# Volume per atom and density across crystals that contain cobalt

For 9 crystals that contain cobalt, the table gives the volume per atom and density as calculated with PET-OMat-S in UPET 0.3.1.

```
crystal,volume per atom (Å³),density (g/cm³)
MgCoNi2C (P4/mmm),10.92,6.464
Co3PdPt2O6 (C2/m),10.49,10.152
Li7Mn4CoO12 (C2),8.84,4.062
V2Co2SiSn (P-4m2),14.74,6.881
Co9Rh2Ir (P-62m),11.91,10.786
MnFeCo2B2 (Fmm2),8.79,7.876
Al3CoNi2 (P2/m),11.91,5.978
Co5Cu3 (R-3m),11.20,8.995
Co3Sn2 (R-3m),15.47,8.889
```

In this table, density and volume per atom show no clear relation. The density follows from the mean atomic mass over the volume per atom, in u per Å³, times 1.6605 for g/cm³.